This table contains 13 films with (010) faces together with their minimum direct gap and mean nearest-neighbour distance. None of the values were taken from elsewhere, since I calculated all of them with PBEsol in VASP.

| crystal | crystal structure | film | minimum direct gap (eV) | mean nearest-neighbour distance (Å) |
|---|---|---|---|---|
| BiSbTe2S(010) | Pm | 10.5 Å | 0.60 | 2.718 |
| PbSO3(010) | P2_1/m | 10.6 Å | 3.10 | 1.725 |
| ScAlN2(010) | Pmmn | 8.7 Å | 1.03 | 2.079 |
| HgPb3Te3Se(010) | Amm2 | 12.1 Å | 0.96 | 2.845 |
| Pb5Te3Se2(010) | C2/m | 12.6 Å | 0.86 | 2.957 |
| LuTaO4(010) | P2/c | 10.8 Å | 4.15 | 1.953 |
| InAlN2(010) | Pna2_1 | 13.3 Å | 1.32 | 1.928 |
| Hf3TiO8(010) | Immm | 10.1 Å | 2.27 | 1.955 |
| BaAg2SnSe4(010) | I222 | 3.7 Å | 1.88 | 2.582 |
| ZrHfO4(010) | P2_1/m | 5.2 Å | 3.08 | 2.006 |
| Sc3In2N5(010) | Immm | 6.8 Å | 1.21 | 2.223 |
| TeO2(010) | P2_12_12_1 | 7.4 Å | 3.12 | 1.891 |
| Au2S3(010) | Fdd2 | 3.5 Å | 1.94 | 2.181 |

The mean nearest-neighbour distance and the minimum direct gap mostly move in opposite directions: when the mean nearest-neighbour distance is larger, the minimum direct gap is usually smaller. An example that breaks the pattern is BaAg2SnSe4(010) compared with ScAlN2(010). Its mean nearest-neighbour distance (2.582 Å) is larger than that of ScAlN2(010) (2.079 Å), and still its minimum direct gap (1.88 eV) is larger than the 1.03 eV of ScAlN2(010). I found that LuTaO4(010) and Hf3TiO8(010) are very close in mean nearest-neighbour distance, with 1.953 Å and 1.955 Å, while the minimum direct gap is 4.15 eV for the first and 2.27 eV for the second.